## Crystals that contain arsenic: minimum optical phonon frequency, shear modulus and formation energy

This table holds calculated minimum optical phonon frequency, shear modulus and formation energy for 14 crystals that contain arsenic. The method is PET-OMat-S, the program UPET.

| crystal | min. optical phonon at Γ (cm⁻¹) | shear modulus (GPa) | formation energy (eV/atom) |
|---|---|---|---|
| B5As2N3 (Imm2) | 185 | 163.8 | -0.212 |
| Cr2Cu2AsP (P4mm) | 91 | 56.0 | -0.049 |
| Al4As3P (Pmm2) | 87 | 41.1 | -0.514 |
| Nb4SbAsN2 (Pc) | 63 | 60.8 | -0.516 |
| Al2InSb2As (Imm2) | 57 | 26.9 | -0.207 |
| AlGa4SbAs4 (Imm2) | 51 | 36.0 | -0.306 |
| In5As2P3 (Imm2) | 48 | 29.1 | -0.228 |
| Al3In3As4P2 (Cm) | 47 | 33.5 | -0.354 |
| Al2In4As3P3 (Pmm2) | 44 | 32.2 | -0.320 |
| K5Cd2As3 (I4/mmm) | 38 | 12.1 | -0.250 |
| K4As3 (Cmcm) | 37 | 10.3 | -0.419 |
| ZnTlAsSe (R3m) | 35 | 20.5 | -0.226 |
| In6Sb5As (P-4m2) | 29 | 18.1 | -0.125 |
| In5SbAs3P (R3m) | 27 | 23.5 | -0.186 |

No clear link between formation energy and shear modulus appears in these data. The highest formation energy in the table belongs to Cr2Cu2AsP, -0.049 eV/atom, the lowest to Nb4SbAsN2, -0.516 eV/atom. Calculations of this kind do not show whether all these crystals can be made. Some exist only on paper.